Crystals that contain magnesium: density, phonon-limited resistivity at 300 K and c-axis Drude plasma energy

We report the density, phonon-limited resistivity at 300 K and c-axis Drude plasma energy of 10 crystals that contain magnesium, calculated at the r2SCAN level with the unnamed code.

```
crystal,structure,density (g/cm³),resistivity from phonons at 300 K (μΩ cm),c-axis Drude plasma energy (eV)
LiMg,P4/mmm,1.3,6.25,7.3
SrMg2AlIn,I4mm,3.4,17.61,5.0
Y3Mg2Al,P-3m1,3.6,40.24,3.1
SrMg2InGe,I4mm,4.2,16.54,2.6
Y3Mg2In,P-3m1,4.4,45.30,2.7
Y3Mg2Sn,P-3m1,4.5,45.29,3.1
MgZr2Ti,P4/mmm,4.9,47.54,3.1
BaMgGa3,I-4m2,5.2,33.56,3.3
MgNbPt2,P4/mmm,13.3,9.95,5.6
MgTaPt2,P4/mmm,15.6,9.59,6.2
```

In general, phonon-limited resistivity at 300 K falls as c-axis Drude plasma energy rises in this set. For Y3Mg2Al and SrMg2InGe, the trend is reversed: 3.1 eV against 2.6 eV in c-axis Drude plasma energy, but 40.24 μΩ cm against 16.54 μΩ cm in phonon-limited resistivity at 300 K, so the phonon-limited resistivity at 300 K of Y3Mg2Al is higher. C-axis Drude plasma energies range from 2.6 eV for SrMg2InGe to 7.3 eV for LiMg.